## Debye temperature, volume per atom and Young's modulus of crystals of space group I4/mmm

The table lists the Debye temperature, volume per atom and Young's modulus of 9 crystals of space group I4/mmm. All values were calculated with PET-OMat-S in UPET 0.3.1.

\begin{tabular}{lrrr}
\hline
crystal & elastic Debye temperature (K) & volume per atom (Å³) & Young's modulus (GPa) \\
\hline
Nb5W3C8 & 578 & 11.1 & 403.88 \\
Hf2WC3 & 525 & 11.7 & 435.08 \\
Ni2Cu2Ru & 382 & 11.9 & 176.54 \\
Sc2TiS4Cl2 & 344 & 28.9 & 55.94 \\
Co2Ag & 336 & 13.3 & 141.46 \\
NiRu2Si6 & 327 & 14.6 & 86.10 \\
BaPt2B2 & 292 & 18.2 & 137.32 \\
CaMnBiAs & 217 & 24.6 & 58.89 \\
Te5Se3 & 160 & 28.9 & 37.22 \\
\hline
\end{tabular}

The table shows a tendency. The Young's modulus mostly grows with the Debye temperature. Sc2TiS4Cl2 and BaPt2B2 go against this tendency. The Debye temperature of Sc2TiS4Cl2 is higher, at 344 K against 292 K. Yet its Young's modulus is lower, at 55.94 GPa against 137.32 GPa. Among these crystals, the Debye temperature is highest for Nb5W3C8 (578 K). It is lowest for Te5Se3 (160 K).